# Comparison of maximum zone-centre phonon frequency without LO shift, lattice parameter a and density across crystals of space group P4/nmm

The table lists the maximum zone-centre phonon frequency without LO shift, lattice parameter a and density of 12 crystals of space group P4/nmm, calculated with r2SCAN+rVV10 in the unnamed code. Mean atomic mass is determined by the formula and was not calculated.

```
crystal   max. phonon at Γ, no LO shift (cm⁻¹)  mean atomic mass (u)  a (Å)  density (g/cm³)
ZnO                                     591.60                 40.69  3.944              5.1
ZnSnO2                                  559.97                 54.02  3.838              6.2
PbSO                                    522.92                 85.09  3.697              8.2
SnO                                     480.29                 67.35  3.794              6.5
FeS                                     423.96                 43.95  3.553              4.6
LaBiTe2O                                421.50                123.82  4.284              7.1
Cd2SeS                                  267.01                 83.96  3.927              6.5
ZrGeTe                                  239.19                 97.15  3.877              7.5
Pb2SeS                                  184.85                131.36  4.273              7.9
NaAgSe                                  179.20                 69.94  4.188              5.5
PbS                                     175.17                119.63  5.065              7.7
PbSe                                    112.47                143.09  5.274              8.4
```

Crystals with a higher mean atomic mass tend to have a lower maximum zone-centre phonon frequency without LO shift. The trend does not hold for LaBiTe2O against NaAgSe. Although LaBiTe2O has a higher mean atomic mass, 123.82 u compared with 69.94 u, its maximum zone-centre phonon frequency without LO shift of 421.50 cm⁻¹ is higher than the 179.20 cm⁻¹ of NaAgSe. A further exception is PbSO, which has a higher mean atomic mass than FeS (85.09 u against 43.95 u), yet its maximum zone-centre phonon frequency without LO shift is higher: 522.92 cm⁻¹ against 423.96 cm⁻¹. The mean atomic mass hardly separates PbSO (85.09 u) from Cd2SeS (83.96 u). Their maximum zone-centre phonon frequencies without LO shift, 522.92 cm⁻¹ and 267.01 cm⁻¹, differ distinctly. The maximum zone-centre phonon frequency without LO shift ranges from 112.47 cm⁻¹ for PbSe to 591.60 cm⁻¹ for ZnO.